# Computed lattice parameter c and volume per atom for a set of crystals of space group Fmm2 that contain nitrogen

The following table summarises calculated lattice parameter c and volume per atom for 10 crystals of space group Fmm2 that contain nitrogen, obtained with PET-OMat-S in UPET.

```
crystal     c (Å)  volume per atom (Å³)
Na4P3C4N    11.47                 22.18
Ga3InAs2N2  10.65                 18.28
In8AsN7     10.32                 17.40
TaNb7N8     10.31                 11.09
Na4PC4N3    10.25                 18.69
Al2B2P3N     9.84                 13.64
TaV7N8       9.61                  8.93
AlGaIn2N4    9.47                 13.46
Al2Ga2AsN3   9.35                 13.66
Al2B2PN3     8.83                  9.94
```

Sorting the crystals by volume per atom reveals a general tendency for the lattice parameter c to be larger where the volume per atom is larger. The trend does not hold for every pair. For Al2Ga2AsN3 the volume per atom is 13.66 Å³, larger than the 11.09 Å³ of TaNb7N8, but the lattice parameter c of Al2Ga2AsN3 is 9.35 Å, which is smaller than the 10.31 Å found for TaNb7N8. Of the crystals listed, Na4P3C4N has the largest lattice parameter c (11.47 Å), while the smallest lattice parameter c belongs to Al2B2PN3 (8.83 Å).